# Computed gap between filled and empty levels and maximum atomic spin moment for point defects in crystals that contain oxygen

The table lists the gap between filled and empty levels and maximum atomic spin moment of 11 point defects in crystals that contain oxygen. All values were calculated with r2SCAN in GPAW 26.7.0.

```
crystal    crystal structure                                      defect  gap between filled and empty levels (eV)  max. spin moment of an atom (μB)
TaVO5                   Pnma            H interstitial, cell of 29 atoms                                      2.29                               0.3
Fe2Se3O9              P6_3/m            O interstitial, cell of 29 atoms                                      1.21                               4.1
Si2N2O                Cmc2_1                  Sb-doped, cell of 30 atoms                                      1.05                               0.2
RhBO3                   R-3c                  Ru-doped, cell of 40 atoms                                      0.77                               0.8
ScAl2BiO6                 R3                  Sn-doped, cell of 40 atoms                                      0.71                               0.3
MnAl2O4               spinel                  Fe-doped, cell of 28 atoms                                      0.62                               4.4
Ba2CoO4                 Pnma                  Fe-doped, cell of 28 atoms                                      0.39                               3.1
HfVO4                 Pmn2_1          V-on-Hf antisite, cell of 24 atoms                                      0.16                               1.4
HfO2                  P2_1/c                   Y-doped, cell of 24 atoms                                      0.00                               0.1
MgCr4CoO8              F-43m                                     12.5% N                                      0.00                               2.8
Mg2ZnCdO4                 Pm  Mg vacancy (site 2 of 2), cell of 31 atoms                                      0.00                               0.3
```

The maximum atomic spin moment shows no clear trend with the gap between filled and empty levels.